# Bulk modulus, lattice parameter b and shear modulus for a set of crystals of space group C222 that contain tin

For 6 crystals of space group C222 that contain tin, bulk modulus, lattice parameter b and shear modulus were computed at the PBE level using the unnamed code and are summarized in the table.

| crystal | bulk modulus (GPa) | b (Å) | shear modulus (GPa) |
|---|---|---|---|
| ZnNiSn8 | 49.53 | 11.87 | 15.3 |
| W2MoSn6 | 128.31 | 9.10 | 68.4 |
| CoAuSn8 | 55.15 | 11.54 | 27.0 |
| Ti3SnO8 | 171.41 | 10.08 | 48.2 |
| WMo2Sn6 | 125.36 | 9.10 | 70.0 |
| TiSn3O8 | 150.79 | 10.37 | 48.6 |

The data show a general trend of lattice parameter b falling with increasing shear modulus. For TiSn3O8 and Ti3SnO8 the trend does not hold: TiSn3O8 has the higher shear modulus (48.6 GPa, 48.2 GPa for Ti3SnO8), and its lattice parameter b of 10.37 Å is larger than the 10.08 Å of Ti3SnO8.